For each of 8 films with (100) faces, the workflow calculated the band gap and ionisation energy with PBE+D3, using VASP. The results are collected in the following table. A prior relaxation with r2SCAN provided the crystal structures on which these calculations are based.

\begin{tabular}{lrrrr}
\hline
crystal & crystal structure & film & band gap (eV) & ionisation energy (eV) \\
\hline
Al4GaSb5(100) & Imm2 & 8.7 Å & 0.8 & 4.788 \\
KAgSb2S4(100) & C2 & 6.8 Å & 1.7 & 4.809 \\
Al2GaSbAs2(100) & I-4m2 & 8.4 Å & 0.8 & 4.860 \\
GaB2As3(100) & Imm2 & 7.2 Å & 0.5 & 5.019 \\
AlIn2SbAs2(100) & Imm2 & 4.4 Å & 1.4 & 5.087 \\
KAg2AsO4(100) & I-42m & 14.7 Å & 0.5 & 5.240 \\
ZnCd2Se2S(100) & I-4m2 & 10.5 Å & 1.4 & 5.654 \\
MgCdHg3S5(100) & Imm2 & 8.3 Å & 1.2 & 5.763 \\
\hline
\end{tabular}

- Of the crystals in the table, MgCdHg3S5(100) has the highest ionisation energy, at 5.763 eV, and Al4GaSb5(100) the lowest ionisation energy, at 4.788 eV.
- Sorting the table by ionisation energy does not bring the band gap into any recognisable order.
- A mean ionisation energy of 4.886 eV is found for the 4 crystals that contain antimony, and one of 5.419 eV for the remaining crystals.